**Crystals of space group Pm-3m, calculated maximum zone-centre phonon frequency without LO shift and mean nearest-neighbour distance**

Below are the maximum zone-centre phonon frequency without LO shift and mean nearest-neighbour distance of 8 crystals of space group Pm-3m, as calculated using PBEsol in VASP.

| crystal | max. phonon at Γ, no LO shift (cm⁻¹) | mean nearest-neighbour distance (Å) |
|---|---|---|
| Sr3AsCl3 | 179.0 | 3.012 |
| Ca3SbAs | 316.4 | 2.937 |
| Ca3BiP | 360.3 | 2.900 |
| Y3InC | 315.3 | 2.634 |
| Ca3CS | 399.8 | 2.625 |
| Sc4C3N | 493.5 | 2.298 |
| ScRh3C | 449.8 | 2.191 |
| Cr3GaO | 509.0 | 2.049 |

On the whole, crystals with a higher maximum zone-centre phonon frequency without LO shift have a smaller mean nearest-neighbour distance. Compare Ca3SbAs with Y3InC: maximum zone-centre phonon frequency without LO shift 316.4 cm⁻¹ against 315.3 cm⁻¹, mean nearest-neighbour distance 2.937 Å against 2.634 Å. Here the higher maximum zone-centre phonon frequency without LO shift comes with a larger mean nearest-neighbour distance, contrary to the tendency. For maximum zone-centre phonon frequency without LO shift, the extremes are Cr3GaO at 509.0 cm⁻¹ and Sr3AsCl3 at 179.0 cm⁻¹, the former being the highest and the latter the lowest in the table.